The following table collects volume per atom and density for 14 crystals that contain ruthenium. These are calculated values, obtained with PBE using VASP 6.6.1. Unlike the other columns, the mean atomic mass does not come from the calculations but from the formula of each crystal.

| crystal | structure | volume per atom (Å³) | density (g/cm³) | mean atomic mass (u) |
|---|---|---|---|---|
| Li5Ru2 | P6/mmm | 18.5 | 3.0 | 33.8 |
| Na4Ru | Pm-3m | 31.9 | 2.0 | 38.6 |
| RuSi4 | Cmmm | 15.7 | 4.5 | 42.7 |
| CaRu2O4 | P2/m | 12.1 | 6.0 | 43.7 |
| MgRuO | P4/mmm | 12.8 | 6.1 | 47.1 |
| RuS2 | Pa-3 | 15.0 | 6.1 | 55.1 |
| Al3Ru2 | R-3m | 14.6 | 6.4 | 56.6 |
| K3RuW | P4mm | 47.4 | 2.8 | 80.4 |
| KRu4 | I4/m | 16.7 | 8.8 | 88.7 |
| RuSe | zinc blende | 20.8 | 7.2 | 90.0 |
| EuRu3 | Cu3Au type | 17.0 | 11.1 | 113.8 |
| IrRu2 | P6/mmm | 15.4 | 14.2 | 131.5 |
| Ir2Ru3 | P-6m2 | 14.1 | 16.2 | 137.5 |
| RuBi | rock salt | 21.4 | 12.0 | 155.0 |

The density ranges from 2.0 g/cm³ for Na4Ru to 16.2 g/cm³ for Ir2Ru3. If we compare the mean atomic mass with the density, we see a general tendency for a higher mean atomic mass to come with a higher density. We should not read too much into this tendency. For K3RuW the mean atomic mass is 80.4 u and for CaRu2O4 it is 43.7 u, so K3RuW has the higher mean atomic mass. Its density, however, is lower, at 2.8 g/cm³ against 6.0 g/cm³. K3RuW has heavier atoms than CaRu2O4, yet it is less dense. This follows from the room its atoms occupy, 47.4 Å³ per atom against 12.1 Å³, since density is the mean atomic mass divided by the volume per atom.

Measured volumes are usually slightly smaller than those from PBE, and measured densities correspondingly slightly higher.